### Crystals of space group Fmm2: mean nearest-neighbour distance and density

For 14 crystals of space group Fmm2, I computed the mean nearest-neighbour distance and density with LAMMPS 22 Jul 2025 at the EAM level, and the results are collected in the following table. I obtained the mean atomic mass from the formula, not from the calculations.

```
crystal      mean nearest-neighbour distance (Å)  density (g/cm³)  mean atomic mass (u)
NiAu2Pd2Pt3                                2.720             17.4                156.34
Ta2W2Mo                                    2.750             16.5                165.11
TaWMo                                      2.747             15.6                153.58
W4Mo3                                      2.736             15.4                146.17
TaW2Mo2                                    2.737             15.3                148.11
Fe2CoNi2Pt3                                2.522             15.2                109.16
Ag3W4                                      2.746             14.9                151.28
Ni3Au2Pd2Pt                                2.669             14.5                122.24
Ta3Co2Mo                                   2.561             13.8                126.11
Ru                                         2.602             12.5                101.07
CoNi12PdPt2                                2.487             11.4                 78.74
Fe2Co3Ni2Pt                                2.486             11.1                 75.12
Fe4Co6NiPt                                 2.489             10.1                 69.23
Al3Cu2Pt                                   2.533              7.6                 67.19
```

Ta2W2Mo has the largest mean nearest-neighbour distance in the table, at 2.750 Å, while Fe2Co3Ni2Pt has the smallest, at 2.486 Å. Crystals with a larger mean nearest-neighbour distance mostly have a higher mean atomic mass as well. Compared with CoNi12PdPt2, Al3Cu2Pt has a larger mean nearest-neighbour distance, 2.533 Å against 2.487 Å. Its mean atomic mass, however, is lower: 67.19 u for Al3Cu2Pt and 78.74 u for CoNi12PdPt2.